We calculate the mean nearest-neighbour distance, density and lattice thermal conductivity at 300 K of 8 crystals that contain cadmium with PBEsol, using the unnamed plane-wave code, and collect the results in the table below. Note the difference in origin: the calculations give the other values, while the formula gives the mean atomic mass.

| crystal | structure | mean nearest-neighbour distance (Å) | density (g/cm³) | mean atomic mass (u) | lattice thermal conductivity at 300 K (W/(m K)) |
|---|---|---|---|---|---|
| Cd2TeS | P-4m2 | 2.62 | 5.5 | 96 | 4.56 |
| Cd4Te3S | P-43m | 2.66 | 5.7 | 108 | 3.68 |
| Cd5Te2Se3 | R3m | 2.67 | 5.7 | 105 | 4.02 |
| CdCu2GeTe4 | I-42m | 2.59 | 6.1 | 103 | 5.70 |
| Cd3HgSe4 | P3m1 | 2.64 | 6.3 | 107 | 2.27 |
| ZnCdO2 | P-4m2 | 2.03 | 6.3 | 52 | 16.81 |
| ZnCdO2 | Pmn2_1 | 2.02 | 6.4 | 52 | 9.01 |
| CdHgSeS | Pmm2 | 2.56 | 6.6 | 106 | 1.69 |

Sort the table by mean nearest-neighbour distance, and the mean atomic mass mostly increases along with it. Cd2TeS and CdHgSeS go against the tendency. The mean nearest-neighbour distance of Cd2TeS is larger (2.62 Å, compared with 2.56 Å), and still its mean atomic mass is lower: 96 u compared with 106 u. Cd5Te2Se3 has the largest mean nearest-neighbour distance in the table, 2.67 Å, and ZnCdO2 (Pmn2_1) has the smallest, 2.02 Å.